**Results for crystals of space group R3: lattice parameter a and minimum direct gap**

Listed below are 6 crystals of space group R3 together with their lattice parameter a and minimum direct gap. Each value comes from a calculation with vdW-DF-cx in SIESTA.

```
crystal,a (Å),minimum direct gap (eV)
MgCdGeSnO6,5.327,1.3
Sc2GaInS6,6.449,1.7
Li2TiWO6,5.097,2.9
Li2HfWO6,5.199,3.1
Li2ZrWO6,5.210,3.1
Sc2Br3F3,6.141,3.2
```

In this table, the minimum direct gap and the lattice parameter a show no clear relation to each other. At the upper end of the lattice parameter a values is Sc2GaInS6, with 6.449 Å. At the lower end is Li2TiWO6, with 5.097 Å.